For 12 crystals that contain silicon, the Fermi velocity, density of states near the Fermi level and volume per atom were calculated with LAK in VASP. The results are given below.

<table>
<tr><th>crystal</th><th>structure</th><th>mean Fermi velocity (×10⁵ m/s)</th><th>DOS within 0.2 eV of the Fermi level (states/eV per atom)</th><th>volume per atom (Å³)</th></tr>
<tr><td>NbNiSi</td><td>half-Heusler</td><td>3.190</td><td>0.872</td><td>15.58</td></tr>
<tr><td>TiMoSi</td><td>half-Heusler</td><td>2.060</td><td>0.824</td><td>18.32</td></tr>
<tr><td>TaNbSiC</td><td>R3m</td><td>4.938</td><td>0.628</td><td>14.49</td></tr>
<tr><td>W2SiGe</td><td>Cmmm</td><td>6.988</td><td>0.594</td><td>15.11</td></tr>
<tr><td>Nb2SiC</td><td>R-3m</td><td>4.190</td><td>0.565</td><td>14.66</td></tr>
<tr><td>Ti2SiGe</td><td>C2/m</td><td>3.648</td><td>0.513</td><td>15.55</td></tr>
<tr><td>TaSiC2</td><td>P-4m2</td><td>4.121</td><td>0.513</td><td>12.55</td></tr>
<tr><td>Li3Si</td><td>Cu3Au type</td><td>6.931</td><td>0.480</td><td>15.20</td></tr>
<tr><td>ZrNiSi2</td><td>P4/mmm</td><td>4.866</td><td>0.468</td><td>14.73</td></tr>
<tr><td>SiPb3</td><td>P3m1</td><td>3.752</td><td>0.345</td><td>38.71</td></tr>
<tr><td>SiC</td><td>Pmma</td><td>8.481</td><td>0.168</td><td>10.64</td></tr>
<tr><td>BSi2N</td><td>Pmm2</td><td>9.019</td><td>0.151</td><td>10.94</td></tr>
</table>

The volume per atom ranges from 10.64 Å³ for SiC to 38.71 Å³ for SiPb3. There is an inverse tendency: where the Fermi velocity is higher, the volume per atom is usually smaller. Compare W2SiGe and TaSiC2: the Fermi velocity is 6.988 ×10⁵ m/s for W2SiGe and 4.121 ×10⁵ m/s for TaSiC2, so W2SiGe has the higher Fermi velocity. Its volume per atom is nevertheless larger, at 15.11 Å³ against 12.55 Å³.